## Results for crystals that contain zinc: mean nearest-neighbour distance, Fermi velocity and density

The table lists mean nearest-neighbour distance, Fermi velocity and density for 15 crystals that contain zinc, all calculated with optB86b-vdW in VASP.

\begin{tabular}{lrrr}
\hline
crystal & mean nearest-neighbour distance (Å) & mean Fermi velocity (×10⁵ m/s) & density (g/cm³) \\
\hline
ZrZn (CsCl type) & 2.8699 & 3.234 & 7.145 \\
LiZnAuSn (F-43m) & 2.8448 & 10.341 & 9.088 \\
ZnAu (CsCl type) & 2.7365 & 15.318 & 13.808 \\
ZnAg (CsCl type) & 2.7283 & 14.595 & 9.201 \\
LiZn (CsCl type) & 2.6584 & 10.437 & 4.152 \\
ZnAl (Cmmm) & 2.6444 & 13.291 & 4.690 \\
Li2ZnIr (F-43m) & 2.5869 & 5.887 & 8.457 \\
ZnNiSn2 (P-3m1) & 2.5781 & 8.735 & 7.812 \\
MnZn (CsCl type) & 2.5644 & 2.955 & 7.695 \\
Zn2NiPd (Pmmm) & 2.5562 & 8.084 & 9.471 \\
ZnCo (WC type) & 2.5448 & 2.517 & 8.674 \\
ZnCrFeNi (P4mm) & 2.4905 & 1.686 & 7.767 \\
ZnPtSeO (R3m) & 2.0760 & 5.348 & 9.645 \\
ZnSnN2 (P-6m2) & 1.9995 & 2.750 & 5.854 \\
ZnGeN2 (P-6m2) & 1.8923 & 3.155 & 5.206 \\
\hline
\end{tabular}

Of the crystals listed, ZnAu had the highest Fermi velocity, 15.318 ×10⁵ m/s, and ZnCrFeNi the lowest Fermi velocity, 1.686 ×10⁵ m/s. A tendency showed between mean nearest-neighbour distance and Fermi velocity: the two mostly rose together. The comparison of ZrZn with ZnAl ran the other way. With 2.8699 Å against 2.6444 Å, ZrZn had the larger mean nearest-neighbour distance, yet its Fermi velocity of 3.234 ×10⁵ m/s was lower than the 13.291 ×10⁵ m/s of ZnAl. A similar mean nearest-neighbour distance (2.5562 Å for Zn2NiPd, 2.5448 Å for ZnCo) did not mean a similar Fermi velocity, which came out as 8.084 ×10⁵ m/s and 2.517 ×10⁵ m/s.